A survey of maximum atomic spin moment and volume per atom in crystals that contain fluorine

The table below lists the calculated maximum atomic spin moment and volume per atom of 18 crystals that contain fluorine. All values were obtained with PBE+U in VASP 6.6.1.

```
crystal             max. spin moment of an atom (μB)  volume per atom (Å³)
K2MnZnF6 (P4/mmm)                               4.65                 14.80
Na2FeCoF7 (Imma)                                4.41                 13.31
TlFeOF3 (P2_1)                                  4.30                 14.80
CsZn3FeF9 (P-6c2)                               3.79                 19.75
KCoF4 (Amm2)                                    3.27                 15.69
LiCoCuF6 (Cmm2)                                 3.23                 11.11
CaCrCuF6 (P-31c)                                2.95                 13.88
NaCr4F13 (I-4)                                  2.90                 11.53
ZrTlCoF7 (Cmcm)                                 2.80                 15.08
Rb2LiV3F12 (R-3m)                               1.90                 16.10
KScV2F10 (Pmma)                                 1.90                 13.70
RbBe3NiF9 (P-6c2)                               1.86                 13.71
LiNiAgF4 (P4_122)                               1.83                 13.20
Cs3Ni2F7 (I4/mmm)                               1.83                 17.57
Ba2Zn2NiF10 (C2/m)                              1.83                 14.18
BaV2AgF11 (I4/m)                                1.07                 12.85
Li4VF8 (P2)                                     0.99                 11.90
Cs2VOF5 (Cmcm)                                  0.00                 21.64
```

Knowing the maximum atomic spin moment of one of these crystals says little about its volume per atom. The maximum atomic spin moment ranges from 0.00 μB for Cs2VOF5 to 4.65 μB for K2MnZnF6. KCoF4 and LiCoCuF6 have nearly the same maximum atomic spin moment, 3.27 μB and 3.23 μB, but clearly different volumes per atom: 15.69 Å³ and 11.11 Å³.